# Point defects in crystals that contain selenium: change in volume per atom and distance to the site's neighbours

All values in the following table come from MACE-MPA-0+D3(BJ) calculations in MACE and give the change in volume per atom and distance to the site's neighbours of 11 point defects in crystals that contain selenium.

| crystal | crystal structure | defect | change in volume (%) | mean distance to neighbours (Å) |
|---|---|---|---|---|
| Hg5Te2Se2S | Cm | Al-doped, cell of 30 atoms | -0.914 | 2.491 |
| InCuSe2 | I-42d | Mg-doped, cell of 32 atoms | -0.753 | 2.551 |
| Sc2TeSe2 | R3m | 12.5% P, −1% biaxial strain in the (0001) plane | -0.565 | 2.480 |
| GaInTeSe | Cm | Sb-doped, cell of 32 atoms | -0.546 | 2.744 |
| Ga2Tl2TeSe3 | P3m1 | Zn-doped, cell of 32 atoms | -0.485 | 2.493 |
| GaIn3Te2Se2 | P3m1 | Cd-doped, cell of 32 atoms | -0.173 | 2.817 |
| MgZnSeS | P3m1 | Cl-doped, cell of 36 atoms | -0.154 | 2.624 |
| Mg3SeS2 | P-3m1 | As-doped, cell of 24 atoms | 0.510 | 2.625 |
| Bi2SeO2 | I4/mmm | 20% Te | 1.539 | 3.566 |
| W4Te3Se5 | P3m1 | 6.67% I | 1.662 | 2.778 |
| HfSnSe4 | P-3m1 | I-doped, cell of 24 atoms | 2.248 | 2.983 |

- As a rule of thumb for this table, a larger change in volume per atom goes along with a larger distance to the site's neighbours, though not in every case.
- One exception to this is Cl-doped MgZnSeS, which has a larger change in volume per atom than Sb-doped GaInTeSe (-0.154 % against -0.546 %), yet its distance to the site's neighbours of 2.624 Å is smaller than the 2.744 Å of Sb-doped GaInTeSe.
- The largest change in volume per atom in the table belongs to I-doped HfSnSe4 (2.248 %), and the smallest to Al-doped Hg5Te2Se2S (-0.914 %).
- Taken as a group, the 3 crystals that contain indium have a mean change in volume per atom of -0.491 %, the others one of 0.480 %.